## Crystals of space group Pmm2 compared by density and mean nearest-neighbour distance

For 7 crystals of space group Pmm2, the density and mean nearest-neighbour distance below were calculated with PBEsol in Quantum ESPRESSO 7.5. The column for mean atomic mass is derived from the formula alone.

| crystal | mean atomic mass (u) | density (g/cm³) | mean nearest-neighbour distance (Å) |
|---|---|---|---|
| Fe2Ni3Pt3 | 109 | 14.362 | 2.4965 |
| TaCrN2 | 65 | 11.619 | 2.1101 |
| Zr2HfTiN4 | 58 | 8.693 | 2.2070 |
| V2GeSnH2 | 49 | 7.226 | 2.0899 |
| NaLiTa2O6 | 49 | 6.566 | 2.0061 |
| ZnCd3Se4 | 90 | 5.609 | 2.5389 |
| KLiAgI3 | 89 | 4.295 | 2.9080 |

KLiAgI3 has the largest mean nearest-neighbour distance in the table (2.9080 Å), and NaLiTa2O6 has the smallest (2.0061 Å). Mean nearest-neighbour distance and mean atomic mass mostly rise together here. One exception: KLiAgI3 has a larger mean nearest-neighbour distance than Fe2Ni3Pt3 (2.9080 Å against 2.4965 Å), while its mean atomic mass is lower (89 u against 109 u).